The calculations covered 7 sheets that contain tellurium. They were done in GPAW with r2SCAN. The table records the ionisation energy, band gap and electron affinity for each. Before these calculations, the structures were relaxed with PBE+D3(BJ).

```
crystal                              form  ionisation energy (eV)  band gap (eV)  electron affinity (eV)
GaTe        turned 180°, Te over a hollow                    5.03            1.2                     3.9
InTe                             2 layers                    5.23            1.3                     3.9
Sb2Te3                           2 layers                    4.69            0.5                     4.2
Sb2Te2Se                         3 layers                    4.66            0.4                     4.3
CrSiTe3                          2 layers                    5.15            0.8                     4.4
Cr2SiGeTe6                       2 layers                    5.15            0.6                     4.5
HfTeS                 parallel, S over Te                    5.45            0.2                     5.3
```

InTe had the largest band gap in the table, 1.3 eV. HfTeS had the smallest, 0.2 eV. A larger electron affinity generally went with a smaller band gap. This was a tendency, not a strict rule.

An exception appeared with CrSiTe3. Its electron affinity of 4.4 eV exceeded the 4.2 eV of Sb2Te3. Its band gap of 0.8 eV was nonetheless larger than that of Sb2Te3, which was 0.5 eV. Likewise, Cr2SiGeTe6 did not follow the pattern when set against Sb2Te2Se. Its electron affinity was larger: 4.5 eV compared with 4.3 eV. Its band gap was nevertheless larger: 0.6 eV compared with 0.4 eV.